This table collects calculated volume per atom and density for 12 crystals of space group P4/mmm, obtained with PBE in VASP 6.6.1. The column for mean atomic mass is derived from the formula alone.

```
crystal	mean atomic mass (u)	volume per atom (Å³)	density (g/cm³)
Al3BiO	61.2	19.4	5.23
LiAlF4	18.3	13.2	2.31
NaTe2	92.7	33.6	4.58
Sc4SiN	37.0	17.2	3.57
Tl3ICl2	135.2	33.0	6.79
GaAs3	73.6	19.8	6.19
SbSe5	86.1	35.1	4.07
ZrIn2Se3	93.0	23.2	6.64
KRe3	149.4	21.1	11.77
Mg3TiCu4	46.9	15.5	5.01
Al3BSb2	55.9	21.8	4.26
KZnI3	97.0	38.5	4.19
```

Of all entries, KZnI3 has the largest volume per atom, 38.5 Å³, and LiAlF4 the smallest, 13.2 Å³. Most crystals with a higher mean atomic mass also show a larger volume per atom, although the pattern is not strict.

The tendency does not hold for KRe3 and SbSe5. With 149.4 u against 86.1 u, KRe3 leads in mean atomic mass, while its volume per atom of 21.1 Å³ is smaller than the 35.1 Å³ of SbSe5. NaTe2 and ZrIn2Se3 have nearly the same mean atomic mass, 92.7 u and 93.0 u, but clearly different volume per atom: 33.6 Å³ against 23.2 Å³.